### Calculation of bulk modulus, shear modulus and lattice parameter a for crystals of space group R3 that contain oxygen

In the table, calculated values of the bulk modulus, shear modulus and lattice parameter a are given for 16 crystals of space group R3 that contain oxygen. The calculations were performed with UPET at the PET-OMat-S level.

```
crystal	bulk modulus (GPa)	shear modulus (GPa)	a (Å)
LuFeBi2O6	96.3	42.52	5.7811
Ti2CoNiO6	171.8	73.68	5.0909
ZrFe2PbO6	131.1	53.19	5.4890
TiIn3O6	134.1	54.03	5.5140
TiCo2SnO6	152.0	59.13	5.2374
Cd2WGeO6	90.2	31.63	5.5275
Li2IrMoO6	153.3	93.39	5.1203
NaLiNb2O6	74.2	33.97	5.3590
MnCoRu2O6	183.8	57.17	5.2097
AlRu2BiO6	188.8	42.66	5.2829
LaAlFe2O6	155.5	66.15	5.3028
Fe3TeO6	119.2	49.87	5.4049
CoNi2TeO6	153.9	71.02	5.1907
NaFeSb2O6	43.0	35.17	5.3789
NaLiHfWO6	109.7	78.03	5.4514
Li2TaSbO6	140.6	106.79	5.1891
```

The lattice parameter a ranges from 5.0909 Å for Ti2CoNiO6 to 5.7811 Å for LuFeBi2O6. Crystals with a larger lattice parameter a tend to have a lower bulk modulus. A departure from this tendency is seen for TiIn3O6 and NaLiNb2O6. Although the lattice parameter a of TiIn3O6 (5.5140 Å) is larger than that of NaLiNb2O6 (5.3590 Å), its bulk modulus is higher, at 134.1 GPa against 74.2 GPa. For AlRu2BiO6 relative to Li2IrMoO6, too, the tendency is not observed. With 5.2829 Å against 5.1203 Å, the lattice parameter a of AlRu2BiO6 is larger, whereas its bulk modulus of 188.8 GPa is higher than the value of 153.3 GPa found for Li2IrMoO6.